The table lists 16 crystals that contain sulfur with their longitudinal speed of sound, volume per atom and density, calculated with PET-MAD-S 1.6 in UPET.

| crystal | structure | longitudinal speed of sound (km/s) | volume per atom (Å³) | density (g/cm³) |
|---|---|---|---|---|
| Zn4SO7 | F-43m | 6.169 | 11.459 | 4.9 |
| Zn2BeS3 | Imm2 | 6.151 | 17.726 | 3.7 |
| AlGaS3 | Cm | 6.132 | 19.093 | 3.4 |
| Al2In2SeS5 | C2 | 5.621 | 20.274 | 4.3 |
| Zn2BeSeS2 | Imm2 | 5.587 | 18.680 | 4.2 |
| Na2LiSb3S6 | P2/m | 5.102 | 20.853 | 4.1 |
| Mg10TeSe8S | Cm | 4.660 | 26.638 | 3.2 |
| Zn4TeSeS2 | Pm | 4.547 | 22.486 | 4.9 |
| LuS | rock salt | 4.471 | 19.393 | 8.9 |
| BeAg2SnS4 | I-42m | 4.466 | 21.154 | 4.6 |
| Zn2Cd2HgS5 | R3m | 4.165 | 23.106 | 5.1 |
| BaW2S6 | C2/m | 3.960 | 25.398 | 5.1 |
| Hf3PtS8 | R-3m | 3.675 | 22.298 | 6.1 |
| Cd2Hg2TeSeS2 | Pm | 3.213 | 28.916 | 6.4 |
| Pb6Te3Se2S | C2/m | 3.040 | 31.817 | 7.9 |
| Cs4SnS4 | P-43m | 2.679 | 38.370 | 3.7 |

Zn4SO7 has the highest longitudinal speed of sound in the table, 6.169 km/s, and Cs4SnS4 the lowest, 2.679 km/s. Crystals with a higher longitudinal speed of sound mostly have a smaller volume per atom. For Mg10TeSe8S and Hf3PtS8, the longitudinal speed of sound is 4.660 km/s and 3.675 km/s, and the volume per atom is 26.638 Å³ and 22.298 Å³. Here the crystal with the higher longitudinal speed of sound has the larger volume per atom, against the tendency. Another exception is Na2LiSb3S6 compared with LuS. Although Na2LiSb3S6 has the higher longitudinal speed of sound, 5.102 km/s against 4.471 km/s for LuS, it has a larger volume per atom: 20.853 Å³ against 19.393 Å³. Averaged over the 5 crystals that contain zinc, the longitudinal speed of sound is 5.324 km/s. For the remaining crystals the mean is 4.274 km/s.